Elastic constant C12, elastic constant C33, density and elastic constant C11 across crystals that contain lithium

Each of the 6 crystals that contain lithium below appears with its elastic constant C12, elastic constant C33, density and elastic constant C11. The values come from calculations with PBEsol in Quantum ESPRESSO 7.5.

```
crystal    structure  C12 (GPa)  C33 (GPa)  density (g/cm³)  C11 (GPa)
LiInO2      P4_12_12         61      108.6            4.777       82.7
NaLiS         P4/nmm          8       65.8            1.989       79.0
LiBiO3           R-3         78       81.2            7.028      166.6
LiNbBr3     P6_3/mmc         34       54.7            3.529       33.9
LiTaSe2     P6_3/mmc         42      111.1            8.201      171.0
LiHgAs3O6         R3         22       57.3            4.196       40.4
```

On the whole, the density grows with the elastic constant C11: where the elastic constant C11 is higher, the density is mostly higher too. One exception involves NaLiS and LiNbBr3. Although NaLiS has the higher elastic constant C11, with 79.0 GPa against 33.9 GPa, its density of 1.989 g/cm³ is lower than that of LiNbBr3, 3.529 g/cm³. The density ranges from 1.989 g/cm³ for NaLiS to 8.201 g/cm³ for LiTaSe2.